This data set lists the electron affinity and effective electron mass of 7 sheets that contain lead, all calculated with rev-vdW-DF2 in VASP.

<table>
<tr><th>crystal</th><th>form</th><th>electron affinity (eV)</th><th>electron mass (mₑ)</th></tr>
<tr><td>PbBi2Se4</td><td>single layer</td><td>5.231</td><td>0.11</td></tr>
<tr><td>PbI2</td><td>3 layers</td><td>4.057</td><td>0.25</td></tr>
<tr><td>PbC2O4</td><td>single layer</td><td>3.072</td><td>2.19</td></tr>
<tr><td>Pb2TeSe</td><td>single layer</td><td>3.710</td><td>0.15</td></tr>
<tr><td>PbBr2</td><td>2 layers</td><td>4.471</td><td>0.32</td></tr>
<tr><td>CdPb3O4</td><td>single layer</td><td>2.825</td><td>0.54</td></tr>
<tr><td>SnPbO2</td><td>single layer</td><td>2.425</td><td>0.53</td></tr>
</table>

The electron affinity is largest for PbBi2Se4, with 5.231 eV, and smallest for SnPbO2, with 2.425 eV. The electron affinities and effective electron masses in the table broadly move in opposite directions, so that a crystal with a larger electron affinity usually has a smaller effective electron mass. Set against SnPbO2, PbC2O4 breaks the pattern: with 3.072 eV its electron affinity is larger than the 2.425 eV of SnPbO2, but with 2.19 mₑ its effective electron mass is larger than the 0.53 mₑ of SnPbO2. The mean electron affinity is 2.774 eV among the 3 crystals that contain oxygen and 4.367 eV among the rest.